Crystals of three elements: formation energy, density and volume per atom

The numbers below are calculated, not measured. They give formation energy, density and volume per atom for 6 crystals of three elements, from PBEsol runs in Quantum ESPRESSO 7.5.

```
crystal            formation energy (eV/atom)  density (g/cm³)  volume per atom (Å³)
Si2GeN4 (spinel)                        -0.89              5.0                   8.8
Nb5MoN6 (P-6m2)                         -1.22              8.5                  10.5
CoRu3Si8 (Pm-3m)                        -0.37              5.7                  14.2
YSc5N6 (Pmmm)                           -2.03              4.7                  11.7
Al4CuIr5 (P4/mmm)                       -0.72             14.2                  13.2
GaSb2P3 (Imm2)                           0.03              5.2                  21.5
```

Crystals with a larger volume per atom mostly have a higher formation energy as well. It's a tendency, not a rule. Si2GeN4 and YSc5N6 are a counterexample. With 11.7 Å³ against 8.8 Å³, YSc5N6 has the larger volume per atom. But its formation energy is lower: -2.03 eV/atom, against -0.89 eV/atom for Si2GeN4. The 3 crystals that contain nitrogen have a mean formation energy of -1.38 eV/atom. The others average -0.35 eV/atom. YSc5N6 has the lowest formation energy here, -2.03 eV/atom. At the other end is GaSb2P3, with 0.03 eV/atom.